**The net spin moment per atom, maximum zone-centre phonon frequency without LO shift and minimum optical phonon frequency of crystals of three elements**

The table below lists the net spin moment per atom, maximum zone-centre phonon frequency without LO shift and minimum optical phonon frequency of 8 crystals of three elements, which I calculated with PBEsol in VASP. One column differs from the others: the mean atomic mass is given by the formula, not by the calculations.

| crystal | net moment per atom (μB) | max. phonon at Γ, no LO shift (cm⁻¹) | min. optical phonon at Γ (cm⁻¹) | mean atomic mass (u) |
|---|---|---|---|---|
| AlFe3C (Pm-3m) | 0.578 | 713 | 173.10 | 41.31 |
| MnPtAs (half-Heusler) | 1.333 | 206 | 172.60 | 108.31 |
| MnW2Si (Heusler) | 0.383 | 317 | 148.43 | 112.68 |
| Zn2RhRu (Heusler) | 0.206 | 240 | 143.29 | 83.69 |
| FeNi2Sb (Heusler) | 0.791 | 200 | 136.48 | 73.75 |
| CrAgS2 (R3m) | 0.750 | 379 | 43.28 | 56.00 |
| Rb4MoS4 (P-43m) | 0.222 | 367 | 33.48 | 62.90 |
| CsVBr3 (P6_3/mmc) | 0.600 | 291 | 32.50 | 84.71 |

If we sort the table by minimum optical phonon frequency, CsVBr3 comes at one end with 32.50 cm⁻¹ and AlFe3C at the other with 173.10 cm⁻¹. Knowing the minimum optical phonon frequency of a crystal in this table tells us little about its net spin moment per atom. I would single out AlFe3C and MnPtAs: close in minimum optical phonon frequency (173.10 cm⁻¹, 172.60 cm⁻¹), clearly apart in net spin moment per atom (0.578 μB, 1.333 μB).